Crystals that contain lead: transverse speed of sound, minimum optical phonon frequency and shear modulus

The table lists 8 crystals that contain lead with their transverse speed of sound, minimum optical phonon frequency and shear modulus. All values were calculated with PET-OMat-S in UPET.

| crystal | structure | transverse speed of sound (km/s) | min. optical phonon at Γ (cm⁻¹) | shear modulus (GPa) |
|---|---|---|---|---|
| SnPbO3 | cubic perovskite | 3.0 | -114 | 79.1 |
| Na2CoPbO4 | C2/m | 2.9 | 124 | 51.2 |
| Ti2MnPbO6 | R3 | 2.6 | 97 | 43.0 |
| CaSnPbCl6 | P312 | 1.8 | 20 | 10.9 |
| Pb4Te2SeS | C2/m | 1.7 | 16 | 22.4 |
| Cs2CdPbBr6 | P4/mmm | 1.4 | -26 | 8.4 |
| Cu3Pb | R-3m | 1.3 | 44 | 18.7 |
| NdSn2Pb | P4/mmm | 1.2 | 58 | 13.3 |

The shear modulus does not follow the minimum optical phonon frequency in any clear way here. The mean minimum optical phonon frequency is -12 cm⁻¹ for the 3 crystals that contain tin, and 51 cm⁻¹ for the rest.

Imaginary phonon frequencies are written here as negative numbers. If a structure has one, it is not stable in this form.